The band gap and effective hole mass of crystals that contain chlorine

The following table lists 11 crystals that contain chlorine together with their band gap and effective hole mass, values that were obtained from LDA calculations carried out in GPAW. The crystal structures used in these calculations had previously been relaxed with PBE. The column of mean atomic masses stands apart from the rest, as these values follow from the formula rather than from the calculations.

```json
[
  {"crystal": "Cs2SnPbBr3Cl3", "structure": "Pm", "band gap (eV)": 1.277, "mean atomic mass (u)": 93.8, "hole mass (mₑ)": 0.2},
  {"crystal": "Cs2Pb2Br3Cl3", "structure": "Amm2", "band gap (eV)": 1.820, "mean atomic mass (u)": 102.6, "hole mass (mₑ)": 0.3},
  {"crystal": "Cs2CdCl3F", "structure": "I4mm", "band gap (eV)": 2.971, "mean atomic mass (u)": 71.9, "hole mass (mₑ)": 0.9},
  {"crystal": "Cs2AgAuI3Cl3", "structure": "Fmm2", "band gap (eV)": 0.873, "mean atomic mass (u)": 105.8, "hole mass (mₑ)": 1.1},
  {"crystal": "Cs2Au2I3Cl3", "structure": "Fmm2", "band gap (eV)": 0.977, "mean atomic mass (u)": 114.7, "hole mass (mₑ)": 1.2},
  {"crystal": "SnPbCl4", "structure": "R-3m", "band gap (eV)": 2.832, "mean atomic mass (u)": 78.0, "hole mass (mₑ)": 1.5},
  {"crystal": "KHfAsCl2", "structure": "P-6m2", "band gap (eV)": 0.648, "mean atomic mass (u)": 72.7, "hole mass (mₑ)": 1.6},
  {"crystal": "PbClF", "structure": "P4/nmm", "band gap (eV)": 3.167, "mean atomic mass (u)": 87.2, "hole mass (mₑ)": 1.7},
  {"crystal": "CdPb2Cl6", "structure": "I4/mmm", "band gap (eV)": 1.647, "mean atomic mass (u)": 82.2, "hole mass (mₑ)": 2.0},
  {"crystal": "SrPb2Cl6", "structure": "I4/mmm", "band gap (eV)": 1.675, "mean atomic mass (u)": 79.4, "hole mass (mₑ)": 2.6},
  {"crystal": "Cs2CrAgCl6", "structure": "P-3m1", "band gap (eV)": 1.323, "mean atomic mass (u)": 63.8, "hole mass (mₑ)": 3.2}
]
```

No clear relation between the mean atomic mass and the band gap emerges from these results. Cs2CdCl3F and KHfAsCl2 have nearly the same mean atomic mass, 71.9 u and 72.7 u, yet their values of band gap differ clearly, at 2.971 eV and 0.648 eV. The largest band gap in the table is found for PbClF, namely 3.167 eV, and the smallest for KHfAsCl2, namely 0.648 eV. These results say nothing about whether each crystal can be made in practice, and some of the structures considered are purely hypothetical.